Crystals of space group Pmmm: degree of spin polarisation near the Fermi level, lattice parameter b and lattice parameter c

The table lists the degree of spin polarisation near the Fermi level, lattice parameter b and lattice parameter c of 10 crystals of space group Pmmm, calculated with vdW-DF-cx in SIESTA.

\begin{tabular}{lrrr}
\hline
crystal & degree of spin polarisation (\%) & b (Å) & c (Å) \\
\hline
FeCoNiPd & 60.43 & 3.6003 & 3.703 \\
FeCoPdRh & 24.55 & 3.7601 & 3.762 \\
CoNiPdPt & 70.30 & 3.7729 & 3.793 \\
FeNiPdPt & 55.28 & 3.8081 & 3.829 \\
MnNiPdPt & 1.98 & 3.8049 & 3.829 \\
FeCoCuPd & 63.96 & 3.6381 & 3.836 \\
MnFeCoPd & 55.59 & 4.0705 & 4.128 \\
Co2NiPt & 71.47 & 3.5793 & 5.110 \\
Fe2NiPt & 45.72 & 3.6157 & 5.182 \\
Mn2NiPt & 38.26 & 3.1749 & 5.800 \\
\hline
\end{tabular}

In this set of crystals, lattice parameter b and degree of spin polarisation near the Fermi level appear to be unrelated. Compare CoNiPdPt and MnNiPdPt. Their lattice parameters b, 3.7729 Å and 3.8049 Å, are close, while their degrees of spin polarisation near the Fermi level, 70.30 % and 1.98 %, differ markedly. No crystal in the table exceeds the degree of spin polarisation near the Fermi level of Co2NiPt, which is 71.47 %, and none falls below that of MnNiPdPt, which is 1.98 %. The mean degree of spin polarisation near the Fermi level is 31.94 % for the 3 crystals that contain manganese and 55.96 % for all others.